**Results for point defects in crystals that contain iridium: change in volume per atom, density of states near the Fermi level and maximum atomic spin moment**

The following table holds the change in volume per atom, density of states near the Fermi level and maximum atomic spin moment of 11 point defects in crystals that contain iridium. All values come from calculations with PBEsol in VASP 6.6.1.

| crystal | crystal structure | defect | change in volume (%) | DOS within 0.4 eV of the Fermi level (states/eV per atom) | max. spin moment of an atom (μB) |
|---|---|---|---|---|---|
| Al2Co3Ir3 | P-6m2 | 11.1% Ni | 0.04 | 1.2 | 1.019 |
| Co2Pt3Ir | P-3m1 | 8.33% Pd | −0.21 | 1.2 | 1.859 |
| Co2NiIr | P3m1 | 12.5% Fe | 0.16 | 1.2 | 2.648 |
| Co2Ir | P-3m1 | 12.5% Ni, −0.8% biaxial strain in the (0001) plane | −0.44 | 1.1 | 1.674 |
| IrRu | WC type | 12.5% Fe | −0.89 | 1.0 | 2.277 |
| Al5Co2Ni2Ir | R3m | 20% Sn | 5.43 | 0.6 | 0.128 |
| IrO2 | P4_2/mnm | Re-doped, cell of 24 atoms | 0.50 | 0.5 | 0.320 |
| Al4Co2NiIr | Pmmm | 25% Cu | 1.55 | 0.5 | 0.000 |
| Al3CoNiIr | P4mm | 16.7% Ge | 0.55 | 0.4 | 0.468 |
| Al4CoCu2Ir | P4mm | 25% Ge | 3.01 | 0.4 | 0.002 |
| Al2CoIr | P4/mmm | 12.5% Au | 2.20 | 0.4 | 0.288 |

Among the crystals, Co2NiIr with 12.5% Fe reaches the largest maximum atomic spin moment with 2.648 μB, while Al4Co2NiIr with 25% Cu shows the smallest maximum atomic spin moment with 0.000 μB. The maximum atomic spin moment and the change in volume per atom tend to run in opposite directions: where the maximum atomic spin moment is larger, the change in volume per atom is usually smaller.

A case that does not fit is the comparison of Co2NiIr with 12.5% Fe (maximum atomic spin moment 2.648 μB, change in volume per atom 0.16 %) with Co2Ir with 12.5% Ni (maximum atomic spin moment 1.674 μB, change in volume per atom −0.44 %), where the larger maximum atomic spin moment is accompanied by a larger change in volume per atom. Al5Co2Ni2Ir with 20% Sn and Al4Co2NiIr with 25% Cu contradict the tendency too. The maximum atomic spin moment is 0.128 μB for Al5Co2Ni2Ir with 20% Sn and 0.000 μB for Al4Co2NiIr with 25% Cu, so Al5Co2Ni2Ir with 20% Sn has the larger maximum atomic spin moment, yet the change in volume per atom of Al5Co2Ni2Ir with 20% Sn, at 5.43 %, is larger than the value of 1.55 % for Al4Co2NiIr with 25% Cu. For the 6 crystals that contain aluminium, the mean maximum atomic spin moment is 0.318 μB, compared with 1.756 μB for the rest.